**Data on change in volume per atom and substitution energy for iodine-doped crystals**

This table contains calculated change in volume per atom and substitution energy for 14 iodine-doped crystals. Method: PBE+D3(BJ). Program: VASP 6.6.1.

```
crystal,crystal structure,defect,change in volume (%),substitution energy (eV)
RuBr3,P6_3/mcm,"I-doped, cell of 24 atoms",1.3,0.18
W3MoTe2Se6,Pmm2,"I-doped, cell of 24 atoms",-0.4,0.72
WMoTe2Se2,P3m1,"I-doped, cell of 24 atoms",1.2,1.37
W4TeSe7,P3m1,"I-doped, cell of 48 atoms",0.8,1.76
W4SeS7,P3m1,"I-doped, cell of 48 atoms",1.6,2.37
WMoTeS3,P3m1,"I-doped, cell of 24 atoms",-0.2,0.76
Se,P3_121,"I-doped, cell of 27 atoms",1.8,0.65
Pt3SnSe2S6,P3m1,"I-doped, cell of 36 atoms",1.7,0.93
NbMoSe3S,P3m1,"I-doped, cell of 24 atoms",0.6,0.46
ReMo3S8,Pmm2,"I-doped, cell of 24 atoms",7.0,1.49
TaWMo2Se8,Pmm2,"I-doped, cell of 24 atoms",0.5,0.80
MoS2,P6_3/mmc,"I-doped, +1% biaxial strain in the (0001) plane, cell of 24 atoms",2.3,1.87
NbMo3Se4S4,P3m1,"I-doped, cell of 36 atoms",0.4,0.83
ZrSnSe4,P2/m,"I-doped, cell of 24 atoms",3.9,-0.68
```

A relation between change in volume per atom and substitution energy cannot be made out from these values. The substitution energy is highest for I-doped W4SeS7 (2.37 eV) and lowest for I-doped ZrSnSe4 (-0.68 eV).

All defects are in the neutral charge state, and their energies are given for exchange of atoms with the pure elements.